## Crystals of space group P6_3/mmc that contain nitrogen: maximum instantaneous d-shell moment, Sommerfeld coefficient, maximum lasting d-shell moment and quasiparticle mass enhancement

Calculations with PBEsol+DMFT in w2dynamics provided the maximum instantaneous d-shell moment, Sommerfeld coefficient, maximum lasting d-shell moment and quasiparticle mass enhancement of 9 crystals of space group P6_3/mmc that contain nitrogen, which are summarized in the table below. These calculations start from structures that had previously been relaxed with r2SCAN. The DMFT results are for the paramagnetic state at 600 K.

| crystal | max. instantaneous moment of a d shell (μB) | Sommerfeld coefficient γ (mJ/(K²·mol of atoms)) | max. lasting moment of a d shell (μB) | mass enhancement |
|---|---|---|---|---|
| MgVN2 | 1.7 | 3.4 | 0.44 | 1.611 |
| V2InN | 1.9 | 2.4 | 0.30 | 1.377 |
| V2AlN | 1.8 | 1.8 | 0.20 | 1.324 |
| Ti3AlN2 | 1.5 | 1.7 | 0.14 | 1.180 |
| Ti2InN | 1.6 | 1.7 | 0.14 | 1.212 |
| Ti3GaN2 | 1.5 | 2.1 | 0.12 | 1.196 |
| MoN | 1.7 | 1.0 | 0.08 | 1.111 |
| Ti2SiN | 1.6 | 1.0 | 0.08 | 1.147 |
| TiN | 1.4 | 1.4 | 0.07 | 1.170 |

The maximum instantaneous d-shell moment ranges from 1.4 μB for TiN to 1.9 μB for V2InN. There is a general tendency for the maximum instantaneous d-shell moment to be larger in crystals whose maximum lasting d-shell moment is larger.

Not every pair follows the rule. For Ti3AlN2 the maximum lasting d-shell moment is 0.14 μB and for MoN it is 0.08 μB, yet the maximum instantaneous d-shell moment of Ti3AlN2 (1.5 μB) is smaller than that of MoN (1.7 μB). The mean maximum instantaneous d-shell moment is 1.8 μB for the crystals outside the group of 5 that contain titanium, and 1.5 μB within that group.